### Computed density and mean nearest-neighbour distance in crystals that contain phosphorus

We calculated the density and mean nearest-neighbour distance of 8 crystals that contain phosphorus with PET-OMAD-S in UPET 0.3.1 and give the results in the table. Unlike the other columns, the mean atomic mass comes from the formula, not from the calculations.

| crystal | density (g/cm³) | mean nearest-neighbour distance (Å) | mean atomic mass (u) |
|---|---|---|---|
| Al2Ga2P3N (Amm2) | 3.536 | 2.1384 | 37.54 |
| In4Sb3P (Cm) | 5.536 | 2.6900 | 106.94 |
| CdGeAsP (P1) | 4.998 | 2.4038 | 72.73 |
| Ca2Li2AsP (Pmm2) | 2.765 | 2.6268 | 33.32 |
| BaCd2P2 (P-3m1) | 5.691 | 2.7555 | 84.82 |
| Al3Ga2InP6 (Cm) | 3.415 | 2.3712 | 43.42 |
| B4PN3 (P3m1) | 3.396 | 1.6080 | 14.53 |
| AlSbAsP (R3m) | 3.976 | 2.4796 | 63.66 |

Crystals with a higher mean atomic mass mostly have a larger mean nearest-neighbour distance as well, though not in every case. Compare CdGeAsP and Ca2Li2AsP: the mean atomic mass is 72.73 u for CdGeAsP and 33.32 u for Ca2Li2AsP, while the mean nearest-neighbour distance is 2.4038 Å and 2.6268 Å. So here the higher mean atomic mass goes with the smaller mean nearest-neighbour distance. The mean nearest-neighbour distance is largest for BaCd2P2 (2.7555 Å) and smallest for B4PN3 (1.6080 Å).